This table records the formation energy and Debye temperature calculated for 7 crystals of three elements. VASP was used with AM05 throughout.

| crystal | formation energy (eV/atom) | elastic Debye temperature (K) |
|---|---|---|
| W2MoSi6 (C222) | -0.5072 | 603.7 |
| KLi2Sb (Heusler) | -0.4714 | 254.8 |
| AlAgTe2 (P3m1) | -0.1997 | 189.6 |
| Zn2NiCu (Pmmm) | -0.1832 | 348.9 |
| KAg2Sb (Heusler) | 0.0680 | 141.7 |
| B4SbAs3 (P-43m) | 0.1218 | 607.0 |
| FeRu2Pb (Heusler) | 0.4051 | 333.7 |

The calculated Debye temperature was highest for B4SbAs3 (607.0 K) and lowest for KAg2Sb (141.7 K). The Debye temperature and the formation energy appeared unrelated across the table.